**Calculated density and density of states near the Fermi level for crystals that contain phosphorus**

I ran PBE+D3(BJ) calculations in VASP 6.6.1 on 10 crystals that contain phosphorus to get their density and density of states near the Fermi level. The table gives the results. Mean atomic masses follow from the formulas and are given here only for comparison.

| crystal | structure | density (g/cm³) | mean atomic mass (u) | DOS within 0.2 eV of the Fermi level (states/eV per atom) |
|---|---|---|---|---|
| Na5PF2 | P4/mmm | 1.9 | 22.99 | 0.06 |
| Al2GaPN4 | Pmm2 | 3.5 | 26.34 | 0.15 |
| BP | WC type | 3.5 | 20.89 | 0.29 |
| GaAlP2 | P-3m1 | 3.1 | 39.66 | 0.31 |
| P5I2 | R-3m | 4.6 | 58.38 | 0.33 |
| Al2B2Sb3P | P-6m2 | 4.9 | 58.98 | 0.40 |
| CaHg2P2 | I4/mmm | 7.5 | 100.64 | 0.41 |
| Ti2As3P2Br3 | Cm | 4.7 | 62.22 | 0.50 |
| ScIn2BiP2 | P-6m2 | 5.1 | 90.92 | 0.60 |
| VInP2Cl2 | P-6m2 | 3.8 | 49.77 | 0.75 |

Crystals with a higher density of states near the Fermi level mostly have a higher mean atomic mass as well, though not without exceptions. Compare VInP2Cl2 with CaHg2P2: the first has the higher density of states near the Fermi level (0.75 states/eV per atom against 0.41 states/eV per atom) and still the lower mean atomic mass (49.77 u against 100.64 u). The highest density of states near the Fermi level here belongs to VInP2Cl2, at 0.75 states/eV per atom. At the other end is Na5PF2, with 0.06 states/eV per atom.